### Density and lattice parameter a in a set of crystals of space group Pmm2 that contain nitrogen

Using MACE with MACE-MPA-0, the density and lattice parameter a of 10 crystals of space group Pmm2 that contain nitrogen were calculated, and they are listed in the following table. The mean atomic mass in the table is not a calculated result but follows directly from the formula.

```
crystal	mean atomic mass (u)	density (g/cm³)	a (Å)
B4AsN3	20.02	4.302	2.68
Sc6AlGaN8	29.91	4.554	3.14
YSc6InN8	36.59	5.019	3.25
Ga4AsN3	49.48	5.848	3.31
ScIn5N6	58.59	6.101	3.57
ScInN2	46.95	6.385	3.27
TiNbN2	42.20	6.758	2.78
Nb7MoN8	53.65	8.180	3.03
VCrW2N4	65.83	11.743	2.78
HfTi2Ta3N6	75.09	11.800	3.10
```

For these crystals, knowing the lattice parameter a says little about the mean atomic mass. ScIn5N6 has the largest lattice parameter a in the table, 3.57 Å, and B4AsN3 has the smallest, 2.68 Å.